Mean nearest-neighbour distance and density of crystals of space group P3m1

For 8 crystals of space group P3m1, the table gives the mean nearest-neighbour distance and density. The calculations used PET-MAD-S 1.6 as implemented in UPET. The mean atomic mass needs no calculation. It follows from the formula.

<table>
<tr><th>crystal</th><th>mean nearest-neighbour distance (Å)</th><th>density (g/cm³)</th><th>mean atomic mass (u)</th></tr>
<tr><td>PdPtBiSb</td><td>2.7721</td><td>12.0</td><td>158.1</td></tr>
<tr><td>ZnPb2SeS2</td><td>2.7514</td><td>7.1</td><td>103.8</td></tr>
<tr><td>ZrHfN2</td><td>2.2652</td><td>10.5</td><td>74.4</td></tr>
<tr><td>GeSn4C3</td><td>2.2394</td><td>6.5</td><td>72.9</td></tr>
<tr><td>TaWC2</td><td>2.0236</td><td>12.1</td><td>97.2</td></tr>
<tr><td>Ga2CO</td><td>1.9666</td><td>5.6</td><td>41.9</td></tr>
<tr><td>Ni2BrN</td><td>1.9649</td><td>6.1</td><td>52.8</td></tr>
<tr><td>GaInBN3</td><td>1.7815</td><td>6.0</td><td>39.6</td></tr>
</table>

At 2.7721 Å, the mean nearest-neighbour distance of PdPtBiSb is the largest in the set. The mean nearest-neighbour distance of GaInBN3 is the smallest, at 1.7815 Å. There is a tendency for the mean nearest-neighbour distance to increase with the mean atomic mass. The tendency does not hold for TaWC2 and ZrHfN2. Although the mean atomic mass of TaWC2 is higher (97.2 u against 74.4 u), its mean nearest-neighbour distance is smaller (2.0236 Å against 2.2652 Å).